Using Quantum ESPRESSO, we computed the formation energies of 8 crystals of space group P-6 that contain nitrogen at the PBE level. The results are listed in the table. The column for the mean atomic mass contains values derived from the chemical formulae, not from the calculations.

| crystal | formation energy (eV/atom) | mean atomic mass (u) |
|---|---|---|
| Si3Ge3N8 | -0.551 | 29.59 |
| V3In3N8 | -0.220 | 43.52 |
| Ti3Sn3N8 | -0.487 | 43.70 |
| Ge3Sn3P5N3 | 0.399 | 55.07 |
| Hf3Ge3N8 | -0.691 | 61.82 |
| Ta3NbV2N6 | -1.089 | 68.47 |
| TaNbN2 | -1.186 | 75.47 |
| ZrTa2Nb2WN6 | -1.103 | 75.57 |

The formation energy and the mean atomic mass are inversely correlated: where the formation energy is higher, the mean atomic mass is usually lower. This trend is not without exceptions. Ge3Sn3P5N3 has a higher formation energy than Si3Ge3N8 (0.399 eV/atom against -0.551 eV/atom), yet its mean atomic mass is higher (55.07 u against 29.59 u). Values of the formation energy span the interval between -1.186 eV/atom, found for TaNbN2, and 0.399 eV/atom, found for Ge3Sn3P5N3.